### Elastic constant C13, elastic constant C33, Poisson's ratio and elastic constant C44 for a set of crystals of space group P-6

Here we consider 10 crystals of space group P-6 and report their elastic constant C13, elastic constant C33, Poisson's ratio and elastic constant C44, which were calculated at the PET-OMat-S level with UPET.

| crystal | C13 (GPa) | C33 (GPa) | Poisson's ratio | C44 (GPa) |
|---|---|---|---|---|
| Ca3Ag3Sb2P | 39.4 | 93 | 0.2677 | 32.94 |
| Hf3Co3SiGe2 | 140.1 | 249 | 0.2992 | 113.59 |
| Ba3Sr3Zn2N6 | 37.0 | 104 | 0.2608 | 30.04 |
| Pt6SiGe2 | 155.6 | 202 | 0.4410 | 54.56 |
| Ba3Sr3V2N6 | 40.1 | 95 | 0.2558 | 30.25 |
| HfNbN2 | 138.9 | 542 | 0.2612 | 150.12 |
| Ta3Co3SiGe2 | 170.6 | 275 | 0.3157 | 117.34 |
| Ti6FeTeS | 91.3 | 188 | 0.3149 | 63.86 |
| Zr3Co3SiGe2 | 131.3 | 221 | 0.2991 | 110.27 |
| Ti3Co3SiGe2 | 132.6 | 246 | 0.2937 | 102.26 |

- In most cases, a crystal with a higher elastic constant C13 than another also has a higher Poisson's ratio.
- Among the departures from this tendency is HfNbN2. Its elastic constant C13 of 138.9 GPa exceeds the 91.3 GPa of Ti6FeTeS, whereas its Poisson's ratio (0.2612) is lower than the 0.3149 found for Ti6FeTeS.
- When one element is replaced by the next down its group of the periodic table, the Poisson's ratio rises at each step: Ti3Co3SiGe2 0.2937, Zr3Co3SiGe2 0.2991, Hf3Co3SiGe2 0.2992.
- For the 3 entries that contain nitrogen, the mean Poisson's ratio comes to 0.2593. The other entries average 0.3188.
- Of all entries, Pt6SiGe2 shows the highest Poisson's ratio and Ba3Sr3V2N6 the lowest.